## Calculated formation energy and effective electron mass of crystals of space group C2/m

Using GPAW 26.7.0 at the PBE+D3(BJ) level, the formation energy and effective electron mass were computed for 8 crystals of space group C2/m, and the table below reports them. Unlike the other columns, the mean atomic mass comes from the formula of each crystal rather than from the calculations.

| crystal | mean atomic mass (u) | formation energy (eV/atom) | electron mass (mₑ) |
|---|---|---|---|
| CdSbSe3 | 94.2 | -0.179 | 0.1 |
| InAuCl4 | 75.6 | -0.765 | 0.4 |
| InCuCl4 | 53.4 | -0.922 | 0.6 |
| AlCuBr4 | 68.4 | -0.943 | 0.4 |
| ZnCdCl4 | 53.3 | -1.195 | 0.4 |
| MgZnCl4 | 38.6 | -1.610 | 0.5 |
| ZrHf2TiS8 | 62.7 | -1.617 | 0.6 |
| Hf4TiS10 | 72.2 | -1.637 | 0.8 |

Of the crystals in the table, Hf4TiS10 has the largest effective electron mass, at 0.8 mₑ, and CdSbSe3 the smallest effective electron mass, at 0.1 mₑ. For most pairs of crystals in the table, the one whose formation energy is higher has the smaller effective electron mass.

Not every pair fits the tendency. The formation energy of InCuCl4 (-0.922 eV/atom) is higher than that of ZnCdCl4 (-1.195 eV/atom), but the effective electron mass of InCuCl4, 0.6 mₑ, is larger than the 0.4 mₑ found for ZnCdCl4. A similar formation energy, -1.610 eV/atom for MgZnCl4 and -1.637 eV/atom for Hf4TiS10, does not lead to a similar effective electron mass here: the values are 0.5 mₑ and 0.8 mₑ.